Calculated band gaps for crystals of space group R3m

The band gaps tabulated here were calculated for 18 crystals of space group R3m. The calculations used PBE+D3(BJ) and were run in SIESTA 5.4.2. The crystal structures were relaxed beforehand with PBEsol, a different method from the one used for the values here. Unlike the other columns, the mean atomic mass is taken from the formula rather than from the calculations.

| crystal | band gap (eV) | mean atomic mass (u) |
|---|---|---|
| Al5Sb4As | 0.51 | 69.7 |
| In4Sb2AsP | 0.00 | 101.1 |
| Al8Sb4As3P | 0.54 | 59.9 |
| MgZnO2 | 1.85 | 30.4 |
| SiC | 1.84 | 20.0 |
| Al2SbAs | 0.57 | 62.7 |
| Ga4Sb2AsP | 0.00 | 78.5 |
| CdHg4Te4Se | 0.00 | 150.4 |
| Ba2HF3 | 4.44 | 55.4 |
| AlBN2 | 3.16 | 16.5 |
| Al2GaIn2N5 | 0.88 | 42.3 |
| Zn5Se2S3 | 1.87 | 58.1 |
| Ga5As2P3 | 1.17 | 59.1 |
| Hg5Se2S3 | 0.00 | 125.7 |
| Al2GaIn2As5 | 0.40 | 72.8 |
| Al2Ga3Sb2As3 | 0.00 | 73.1 |
| Si4SnC5 | 0.73 | 29.1 |
| Al8Sb4AsP3 | 0.45 | 54.4 |

On balance, a larger band gap goes with a lower mean atomic mass in this set. An exception is Zn5Se2S3 compared with Si4SnC5: although the band gap of Zn5Se2S3 is larger (1.87 eV against 0.73 eV), its mean atomic mass is higher (58.1 u against 29.1 u). The comparison of Ba2HF3 with SiC gives a further counter-example. The band gap of Ba2HF3 is larger (4.44 eV versus 1.84 eV), yet its mean atomic mass is higher, at 55.4 u as opposed to 20.0 u.